Minimum optical phonon frequency, bulk modulus and mean nearest-neighbour distance of crystals of four elements

For 13 crystals of four elements, minimum optical phonon frequency, bulk modulus and mean nearest-neighbour distance were calculated with PET-OMAD-S, using UPET. The table gives the results.

| crystal | structure | min. optical phonon at Γ (cm⁻¹) | bulk modulus (GPa) | mean nearest-neighbour distance (Å) |
|---|---|---|---|---|
| AlIn4Sb4As | R-3m | 40.75 | 55.30 | 2.899 |
| HgSnTeS | Pmm2 | 36.60 | 32.11 | 2.709 |
| CaAl2SiPb | P3m1 | 65.39 | 48.44 | 2.677 |
| GaAuPdSb | P3m1 | 65.73 | 106.40 | 2.663 |
| AlIn5Sb4As2 | Cm | 33.39 | 45.48 | 2.661 |
| GaCu2BTe4 | I-4 | 57.15 | 63.67 | 2.403 |
| Al2BSb2As | P3m1 | 52.14 | 65.76 | 2.364 |
| Zr2Hf3C2N3 | Cm | 121.26 | 236.70 | 2.259 |
| TiTa2Nb2N5 | I4/mmm | 80.69 | 302.02 | 2.139 |
| Zr3Si5Ge4C4 | Pm | 46.24 | 121.21 | 2.104 |
| Ti2RuMoN2 | Imm2 | 162.52 | 238.87 | 2.063 |
| Sc4AlGa3N8 | Pm | 112.91 | 128.60 | 1.969 |
| TaAl2BiO8 | P2 | 118.04 | 184.56 | 1.911 |

Ti2RuMoN2 has the highest minimum optical phonon frequency in the table, 162.52 cm⁻¹. AlIn5Sb4As2 has the lowest, 33.39 cm⁻¹. The table shows a tendency: a higher bulk modulus goes mostly with a higher minimum optical phonon frequency. Against the trend, Zr3Si5Ge4C4 has a higher bulk modulus than CaAl2SiPb, 121.21 GPa against 48.44 GPa, and a minimum optical phonon frequency that is lower, 46.24 cm⁻¹ against 65.39 cm⁻¹. Averaged over the 4 crystals that contain nitrogen, the minimum optical phonon frequency comes to 119.34 cm⁻¹. Over the others it comes to 57.27 cm⁻¹.